# Mean nearest-neighbour distances for a set of crystals that contain hafnium

The table lists the mean nearest-neighbour distances of 13 crystals that contain hafnium, calculated with PET-OMAD-S in UPET. Note on the mass column: these values follow from the formulas and are not calculated results.

```
crystal     structure  mean atomic mass (u)  mean nearest-neighbour distance (Å)
HfTiO4         Pmn2_1                 48.39                                 1.88
CaHfAl2O6        Imm2                 36.85                                 1.93
HfO2           P3_121                 70.16                                 1.93
HfTiO4           C2/m                 48.39                                 1.96
ZrHf2TiO8       P-4m2                 52.01                                 2.01
HfSF2          P4/mmm                 62.14                                 2.15
ZrHfNbN3         Imm2                 67.44                                 2.21
BaSrZrHfO6      F-43m                 59.07                                 2.24
Hf2TaNbC4      P4/mmm                 84.86                                 2.25
HfGeN2         P4/mmm                 69.78                                 2.25
HfSnS4          I-4m2                 70.91                                 2.52
Hf3W3Bi2          R32                188.12                                 2.74
HfW         CsCl type                181.17                                 2.85
```

There is a general trend in the table. When the mean atomic mass is higher, the mean nearest-neighbour distance is in most cases larger as well. The trend does not hold for HfO2 and BaSrZrHfO6. Although HfO2 has the higher mean atomic mass, 70.16 u compared with 59.07 u, its mean nearest-neighbour distance of 1.93 Å is smaller than that of BaSrZrHfO6, 2.24 Å. The mean atomic mass of HfO2 (70.16 u) is close to that of HfSnS4 (70.91 u). Their mean nearest-neighbour distance, however, differs clearly, at 1.93 Å against 2.52 Å.